### Work function and density of states near the Fermi level: sheets that contain sulfur

Below are 11 sheets that contain sulfur, each with its work function and density of states near the Fermi level as calculated with LDA in PySCF. Structure relaxation was done separately, with PBE+D3(BJ).

```
crystal,form,work function (eV),DOS within 0.2 eV of the Fermi level (states/eV per atom)
NbSnS4,single layer,6.1,0.442
TaWS4,single layer,6.0,0.385
VS2,3 layers,5.8,0.680
TaW3S8,single layer,5.9,0.270
Nb2CS2,2 layers,5.8,0.281
NbS2,"turned 180°, S over a hollow",6.4,0.814
NbWS4,2 layers,6.2,0.448
TaMoS4,2 layers,6.1,0.437
ReWS4,single layer,4.3,0.475
B2TeS2,"turned 180°, S over S",3.8,0.315
ReMoS4,2 layers,4.4,0.466
```

No clear link between the work function and the density of states near the Fermi level shows up in these rows. Same work function within a small margin, 5.8 eV for VS2 and 5.9 eV for TaW3S8, but a clear gap in density of states near the Fermi level: 0.680 states/eV per atom and 0.270 states/eV per atom. The density of states near the Fermi level ranges from 0.270 states/eV per atom for TaW3S8 up to 0.814 states/eV per atom for NbS2.